Calculated values of net spin moment per atom and density across crystals of four elements

For 11 crystals of four elements, the table reports the net spin moment per atom and density. All entries come from PBE calculations that we run in VASP.

```
crystal,net moment per atom (μB),density (g/cm³)
HfV2WSi4 (Pm),0.08,8.2
Co2PdIrGe2 (P-6m2),0.38,11.3
CaCoSO (Pmmm),0.51,3.7
Mn2Cu2SbAs (P4mm),0.70,7.9
Fe2Co2NiPt (Amm2),1.68,11.0
LiMn2CuO4 (P-1),1.00,4.2
MnCrC2O6 (R-3),0.10,3.7
LiFePd2O4 (C2/m),0.29,6.6
MgCd2Cu3O6 (P3m1),0.02,5.6
Fe3GeS4O (P-6m2),1.24,4.2
NdNiAuSi3 (P-6m2),0.55,7.9
```

Across the table, the net spin moment per atom gives no clear indication of the density. Averaged over the 6 crystals that contain oxygen, the density is 4.7 g/cm³. The other crystals give a mean of 9.3 g/cm³.